The table below lists the mean nearest-neighbour distance, formation energy and effective electron mass of 16 crystals of space group Cm, which I calculated with r2SCAN in VASP. One column differs from the others: the mean atomic mass is given by the formula, not by the calculations.

```
crystal       mean nearest-neighbour distance (Å)  formation energy (eV/atom)  electron mass (mₑ)  mean atomic mass (u)
Mg2GePbO4                                    2.04                      -1.822               1.121                    49
ScAl3N4                                      1.91                      -1.671               0.327                    23
Ge2Sb2Te3S2                                  2.60                      -0.062               0.125                    93
MnCdS2                                       2.44                      -0.948               0.244                    58
LaNb2AlO8                                    1.91                      -3.092               1.270                    40
Ga4As3P                                      2.41                      -0.456               0.138                    67
Al3In3As5P                                   2.48                      -0.496               0.102                    69
Mg3Zn2Cd4Se9                                 2.53                      -1.006               0.138                    76
Mg5PbTe2Se4                                  2.63                      -1.134               0.521                    75
Mg2ZnCd2HgO6                                 2.02                      -1.653               0.178                    53
In4Br3Cl                                     2.95                      -0.880               0.259                    92
Mg4ZnCdTe6                                   2.75                      -0.882               0.201                    87
Al2Ga5InAs8                                  2.46                      -0.483               0.071                    70
Zn6Se5S                                      2.41                      -0.864               0.139                    68
Y3Sc3AlN7                                    2.21                      -1.904               0.265                    38
Al2Se2S                                      2.33                      -1.078               0.399                    49
```

If I compare two crystals from the table, the one with the larger effective electron mass more often than not has the lower formation energy. Not every pair fits. For Mg5PbTe2Se4 and Y3Sc3AlN7 the effective electron mass is 0.521 mₑ and 0.265 mₑ, the formation energy -1.134 eV/atom and -1.904 eV/atom, so Mg5PbTe2Se4 has the higher formation energy in spite of its larger effective electron mass.